# Degree of spin polarisation near the Fermi level, net spin moment per atom and density of states near the Fermi level across a set of crystals that contain niobium

Here are 8 crystals that contain niobium with their degree of spin polarisation near the Fermi level, net spin moment per atom and density of states near the Fermi level. Every value comes from an MS2 calculation in VASP 6.6.1. The crystal structures were relaxed beforehand with PBEsol, a different method from the one used here.

```
crystal	degree of spin polarisation (%)	net moment per atom (μB)	DOS within 0.2 eV of the Fermi level (states/eV per atom)
TaNbCrN3 (Imm2)	15	0.4	0.3
NbCrWN3 (Imm2)	20	0.5	0.4
Nb2VC (P6_3/mmc)	28	0.4	0.6
NbCr4C5 (R-3m)	34	0.7	0.4
NbVSe4 (Cmmm)	40	0.3	0.5
BaNbMnAs2 (I-4m2)	41	0.4	0.4
NbVO4 (Cmmm)	72	0.3	0.3
Ba2NbVO6 (P4/mmm)	83	0.2	0.2
```

- Net spin moment per atom and degree of spin polarisation near the Fermi level roughly move against each other: where the net spin moment per atom is larger, the degree of spin polarisation near the Fermi level is mostly lower.
- NbCr4C5 breaks this: its net spin moment per atom is larger than that of TaNbCrN3, 0.7 μB against 0.4 μB, yet its degree of spin polarisation near the Fermi level is higher, 34 % against 15 %.
- For the 3 crystals that contain chromium, the mean degree of spin polarisation near the Fermi level comes to 23 %. The others average 53 %.